Listed below are 10 films that contain aluminium together with their electron affinity and ionisation energy. The values come from PBE calculations performed in CP2K. The geometries were taken from an earlier relaxation performed with PBEsol.

```
crystal             crystal structure    film  electron affinity (eV)  ionisation energy (eV)
ScAlN2(110)                    P4/mmm   4.3 Å                     2.4                    3.55
AlN(110)                    rock salt   4.3 Å                     4.4                    4.38
Al2Ga3Sb4P(100)                  Imm2   8.5 Å                     4.2                    4.58
AlBP2(11-20)                     P3m1  13.9 Å                     4.2                    4.68
Al5Sb2P3(100)                   I-4m2   8.1 Å                     4.4                    5.02
AlGaIn3As5(010)                    Cm   4.2 Å                     3.6                    5.23
Al2In3P5(100)                   I-4m2   6.1 Å                     4.9                    5.27
Al2PN(11-20)                      R3m   5.2 Å                     4.5                    5.31
Al3Ga2As3P2(11-20)                R3m   5.9 Å                     5.1                    5.43
Al2InAsP2(100)                   Imm2   6.0 Å                     5.0                    5.48
```

There is a general tendency for the ionisation energy to increase along with the electron affinity, with some departures from it. AlN(110) and AlGaIn3As5(010) run counter to this tendency. AlN(110) has the larger electron affinity of the two, 4.4 eV against 3.6 eV, but a lower ionisation energy, 4.38 eV against 5.23 eV.